## Crystals of space group P6_3mc: minimum direct gaps

Below are 8 crystals of space group P6_3mc. Their minimum direct gaps come from calculations with r2SCAN+rVV10 in VASP 6.6.1. The crystal structures were relaxed with PBEsol before these calculations. Unlike the other columns, the mean atomic mass is not calculated. It is taken from the formula.

```
crystal	mean atomic mass (u)	minimum direct gap (eV)
AlGa2N3	34.74	2.9
KMgSb	61.72	0.9
KCdSb	91.09	0.3
ZnS	48.72	2.8
SiC	20.05	3.8
KZnSb	75.41	0.6
KBeSb	56.62	0.8
Al2GaN3	27.62	3.7
```

- Of all the crystals, SiC has the largest minimum direct gap (3.8 eV). KCdSb has the smallest minimum direct gap (0.3 eV).
- In most cases, a higher mean atomic mass goes with a smaller minimum direct gap. There may be exceptions.
- The trend does not hold for KMgSb and KBeSb. KMgSb has a mean atomic mass of 61.72 u and KBeSb one of 56.62 u. Still, the minimum direct gap of KMgSb is larger: 0.9 eV against 0.8 eV.
- Of the crystals in the table, 4 contain potassium. On average, their minimum direct gap is 0.7 eV. For the remaining ones it is 3.3 eV.